We ran PET-OMat-S+D3(BJ) in UPET 0.3.1 on 11 crystals of space group I2_12_12_1. What came out is the formation energy, mean nearest-neighbour distance and lattice parameter b you see in the table. The mean atomic mass isn't a calculated result. It follows straight from the formula.

```
crystal,formation energy (eV/atom),mean atomic mass (u),mean nearest-neighbour distance (Å),b (Å)
MgZnSeS,-1.0464,50,2.4009,5.67
ScAgTeS,-0.8582,78,2.5455,6.32
AlAgSeS,-0.6878,61,2.3620,5.92
ZnCdSeS,-0.6736,72,2.4267,5.73
GaAgSeS,-0.4841,72,2.3881,5.96
InAgSeS,-0.4213,83,2.5286,6.07
GaAgTeS,-0.3602,84,2.4555,6.26
InAgTeS,-0.3207,96,2.5910,6.31
MgGeSbAs,-0.0818,73,2.5524,6.26
CdAsP,-0.0118,73,2.4218,7.32
AlGaBiSb,0.0443,107,2.6897,6.26
```

The lattice parameter b runs from 5.67 Å for MgZnSeS up to 7.32 Å for CdAsP. Put the lattice parameter b next to the mean atomic mass. Mostly, when one goes up, so does the other. Here's an exception. The lattice parameter b of CdAsP, 7.32 Å, is larger than the 6.26 Å of AlGaBiSb. Even so, the mean atomic mass of CdAsP is lower: 73 u, where AlGaBiSb has 107 u. Here's a pair worth a look. Lattice parameter b: 6.31 Å for InAgTeS, 6.26 Å for MgGeSbAs. Close. Mean atomic mass: 96 u and 73 u. Not close. Average the lattice parameter b over the 5 crystals that contain selenium. You get 5.87 Å. Over the rest, 6.46 Å.